Calculated density and density of states near the Fermi level of crystals that contain arsenic

The table lists the density and density of states near the Fermi level of 10 crystals that contain arsenic, which we calculate with LAK in VASP 6.6.1.

```
crystal     structure  density (g/cm³)  DOS within 0.2 eV of the Fermi level (states/eV per atom)
In2BAsP2         P3m1             4.59                                                       0.04
Al2AsN          P-4m2             3.73                                                       0.09
InAsN2          P-4m2             5.93                                                       0.19
NaAs           P4/mmm             4.13                                                       0.26
AlSbAs2         P-4m2             4.26                                                       0.29
Cu4SbAs          P4mm             7.78                                                       0.32
AlSb2As3        I-4m2             4.55                                                       0.33
Sc2AsS           R-3m             4.14                                                       0.39
GaAs        NiAs type             6.03                                                       0.41
NaAs      zinc blende             2.31                                                       2.23
```

We find no clear link between density and density of states near the Fermi level here.